## Table of gold-doped crystals with density of states near the Fermi level and substitution energy

This table holds density of states near the Fermi level and substitution energy of 17 gold-doped crystals. None of it is measured. I calculated everything with PBEsol in VASP.

```
crystal	crystal structure	defect	DOS within 0.4 eV of the Fermi level (states/eV per atom)	substitution energy (eV)
Al8CdCu3	Cmmm	Au-doped, cell of 24 atoms	0.27	-0.9
Co5NiS8	F-43m	Au-doped, cell of 56 atoms	0.59	1.3
Th8Cd3Cu	P422	Au-doped, cell of 24 atoms	1.20	-1.1
Al2Cu	P-3m1	Au-doped, +2% biaxial strain in the (0001) plane, cell of 27 atoms	0.29	-0.6
Al3Pd2	C2/m	Au-doped, −1.5% biaxial strain in the (11-20) plane, cell of 30 atoms	0.24	0.8
CaMg3	Fm-3m	Au-doped, cell of 32 atoms	0.53	-0.8
Al4CuRh	I422	Au-doped, cell of 24 atoms	0.39	1.4
PdPtSi2	P2_1/m	Au-doped, −3% biaxial strain in the (010) plane, cell of 32 atoms	0.25	1.7
ZnCuS2	P3m1	Au-doped, +2% biaxial strain in the (0001) plane, cell of 36 atoms	0.49	0.7
Al6CoNiCu2	P3m1	Au-doped, cell of 30 atoms	0.24	-0.3
Li6ZnCd	R-3m	Au-doped, cell of 32 atoms	0.40	-1.3
AlPtMo6	Pm-3	Au-doped, cell of 32 atoms	0.64	1.1
Al6Cu5Ir	Pmmm	Au-doped, cell of 24 atoms	0.24	-0.1
HfN	rock salt	Au-doped, cell of 54 atoms	0.26	6.5
ZrCuSi2	P4/nmm	Au-doped, cell of 32 atoms	0.37	0.3
PdPtSi	I-4m2	Au-doped, cell of 24 atoms	0.42	1.4
MgAl2Cu	Cmcm	Au-doped, cell of 32 atoms	0.27	-0.8
```

The 3 crystals that contain cadmium have a mean density of states near the Fermi level of 0.62 states/eV per atom. The others average 0.37 states/eV per atom. The substitution energy and the density of states near the Fermi level show no clear connection here. The energies assume neutral defects. Atoms added or removed come from or go to the pure elements.